Table of maximum zone-centre phonon frequency without LO shift, minimum optical phonon frequency, elastic constant C13 and mean nearest-neighbour distance for crystals of four elements

Listed here are 10 crystals of four elements together with their maximum zone-centre phonon frequency without LO shift, minimum optical phonon frequency, elastic constant C13 and mean nearest-neighbour distance. All values were obtained from GFN1-xTB calculations carried out in tblite 0.8.0.

```json
[
  {"crystal": "HfTi5CN5", "structure": "P3m1", "max. phonon at Γ, no LO shift (cm⁻¹)": 580.2, "min. optical phonon at Γ (cm⁻¹)": 73.04, "C13 (GPa)": 144.02, "mean nearest-neighbour distance (Å)": 2.089},
  {"crystal": "In4As2PN", "structure": "I-4", "max. phonon at Γ, no LO shift (cm⁻¹)": 396.1, "min. optical phonon at Γ (cm⁻¹)": 26.10, "C13 (GPa)": 51.21, "mean nearest-neighbour distance (Å)": 2.386},
  {"crystal": "Al2GaInP4", "structure": "R3m", "max. phonon at Γ, no LO shift (cm⁻¹)": 406.5, "min. optical phonon at Γ (cm⁻¹)": 42.94, "C13 (GPa)": 41.00, "mean nearest-neighbour distance (Å)": 2.414},
  {"crystal": "In6As3P2N", "structure": "P31m", "max. phonon at Γ, no LO shift (cm⁻¹)": 396.3, "min. optical phonon at Γ (cm⁻¹)": 29.75, "C13 (GPa)": 39.51, "mean nearest-neighbour distance (Å)": 2.447},
  {"crystal": "Al2Ga2SbAs3", "structure": "R3m", "max. phonon at Γ, no LO shift (cm⁻¹)": 338.5, "min. optical phonon at Γ (cm⁻¹)": 25.43, "C13 (GPa)": 36.37, "mean nearest-neighbour distance (Å)": 2.461},
  {"crystal": "AlGa7As6N2", "structure": "R3", "max. phonon at Γ, no LO shift (cm⁻¹)": 438.2, "min. optical phonon at Γ (cm⁻¹)": 62.02, "C13 (GPa)": 34.42, "mean nearest-neighbour distance (Å)": 2.223},
  {"crystal": "Al4Ga2As5P", "structure": "P3m1", "max. phonon at Γ, no LO shift (cm⁻¹)": 417.4, "min. optical phonon at Γ (cm⁻¹)": 32.98, "C13 (GPa)": 33.13, "mean nearest-neighbour distance (Å)": 2.420},
  {"crystal": "Al2Ga6As7N", "structure": "P3m1", "max. phonon at Γ, no LO shift (cm⁻¹)": 557.6, "min. optical phonon at Γ (cm⁻¹)": 25.58, "C13 (GPa)": 32.83, "mean nearest-neighbour distance (Å)": 2.375},
  {"crystal": "AlGa3TlAs5", "structure": "R3m", "max. phonon at Γ, no LO shift (cm⁻¹)": 323.3, "min. optical phonon at Γ (cm⁻¹)": 21.28, "C13 (GPa)": 29.33, "mean nearest-neighbour distance (Å)": 2.496},
  {"crystal": "NbW3Se2S6", "structure": "P3m1", "max. phonon at Γ, no LO shift (cm⁻¹)": 441.1, "min. optical phonon at Γ (cm⁻¹)": 10.77, "C13 (GPa)": 14.10, "mean nearest-neighbour distance (Å)": 2.440}
]
```

In most cases, a crystal with a larger mean nearest-neighbour distance than another has the lower minimum optical phonon frequency of the two. Compared with Al2Ga6As7N, Al4Ga2As5P has a larger mean nearest-neighbour distance (2.420 Å versus 2.375 Å) but a higher minimum optical phonon frequency (32.98 cm⁻¹ versus 25.58 cm⁻¹), contrary to the general pattern.